## Computed band gaps for crystals of space group P6_3mc

We calculated the band gaps of 11 crystals of space group P6_3mc with PBEsol, using PySCF 2.15.1, and the results are given below. The structures had been relaxed beforehand with r2SCAN. The mean atomic mass needed no calculation beyond the formula.

```
crystal   mean atomic mass (u)  band gap (eV)
GeSn3C2                  75.46            0.0
Si2SnC3                  35.15            1.1
Si2PbC3                  49.90            0.5
YAuGe                   119.50            0.0
YAuSn                   134.86            0.0
Cd3TeSe2                103.80            0.0
SiC                      20.05            2.3
Cd2SeS                   83.96            0.5
GeC                      42.32            2.2
H4NF                      6.17            9.0
Si2GeC3                  27.47            1.8
```

The series Si2GeC3 1.8 eV, Si2SnC3 1.1 eV, Si2PbC3 0.5 eV differed in one element only, taken down a group, and the band gap fell throughout. As a tendency, crystals with a larger band gap showed a lower mean atomic mass. A counterexample was Cd2SeS compared with GeSn3C2. Its band gap of 0.5 eV exceeded the 0.0 eV of GeSn3C2, but its mean atomic mass of 83.96 u was higher than the 75.46 u of GeSn3C2.